Electron affinity, ionisation energy and minimum direct gap of films with (110) faces

Calculations with PBE in SIESTA 5.4.2 supply the electron affinity, ionisation energy and minimum direct gap of 7 films with (110) faces, which the following table sets side by side. The structures come from an earlier relaxation with LDA.

<table>
<tr><th>crystal</th><th>crystal structure</th><th>film</th><th>electron affinity (eV)</th><th>ionisation energy (eV)</th><th>minimum direct gap (eV)</th></tr>
<tr><td>LuYN2(110)</td><td>P4/mmm</td><td>4.7 Å</td><td>2.080</td><td>2.4</td><td>0.4</td></tr>
<tr><td>Sb4Te5Se(110)</td><td>C2/m</td><td>7.1 Å</td><td>4.096</td><td>4.6</td><td>0.6</td></tr>
<tr><td>ScInN2(110)</td><td>P4/mmm</td><td>11.3 Å</td><td>3.386</td><td>3.6</td><td>0.7</td></tr>
<tr><td>ZnTe(110)</td><td>zinc blende</td><td>12.7 Å</td><td>2.840</td><td>5.0</td><td>2.2</td></tr>
<tr><td>SiC(110)</td><td>zinc blende</td><td>6.1 Å, H-capped</td><td>2.705</td><td>5.2</td><td>2.5</td></tr>
<tr><td>SiO2(110)</td><td>I-4</td><td>12.3 Å</td><td>3.860</td><td>7.8</td><td>4.1</td></tr>
<tr><td>Cs2NaScF6(110)</td><td>Fm-3m</td><td>9.1 Å</td><td>1.125</td><td>7.4</td><td>6.3</td></tr>
</table>

The ionisation energy ranges from 2.4 eV for LuYN2(110) up to 7.8 eV for SiO2(110). Where the ionisation energy is higher, the minimum direct gap tends to be larger too. The trend does not hold for Sb4Te5Se(110) and ScInN2(110). The ionisation energy of Sb4Te5Se(110) (4.6 eV) exceeds that of ScInN2(110) (3.6 eV), while the minimum direct gap of Sb4Te5Se(110) (0.6 eV) is smaller than the 0.7 eV of ScInN2(110).